### Crystals of space group P3m1 that contain sulfur: lattice parameters a

I calculated the lattice parameters a of 11 crystals of space group P3m1 that contain sulfur with CHGNet 0.3.0, using the chgnet package, and put the results in the table below. I didn't compute the mean atomic mass. It is simply worked out from the formula.

```
crystal     a (Å)  mean atomic mass (u)
FeCuSO      3.504                  41.9
Zn3HgS4     3.900                  65.6
Zn2CdS3     3.936                  56.6
Zn2SeS      3.946                  60.4
MgZn2CdS4   3.963                  49.5
ZnCd5S6     4.131                  68.3
Ca2Zn2SeS3  4.151                  48.3
CdSnS2      4.151                  73.8
MgCdSeS     4.211                  61.9
CdPbS2      4.228                  95.9
Cd2Hg2SeS3  4.246                 100.1
```

I get the largest lattice parameter a for Cd2Hg2SeS3, 4.246 Å, and the smallest lattice parameter a for FeCuSO, 3.504 Å. In general, the mean atomic mass and the lattice parameter a go up together here. Where the mean atomic mass is higher, the lattice parameter a tends to be larger too. It doesn't hold for every pair. For Zn3HgS4 I get a mean atomic mass of 65.6 u and a lattice parameter a of 3.900 Å, for Ca2Zn2SeS3 a mean atomic mass of 48.3 u and a lattice parameter a of 4.151 Å, so Zn3HgS4 has the higher mean atomic mass but its lattice parameter a is smaller.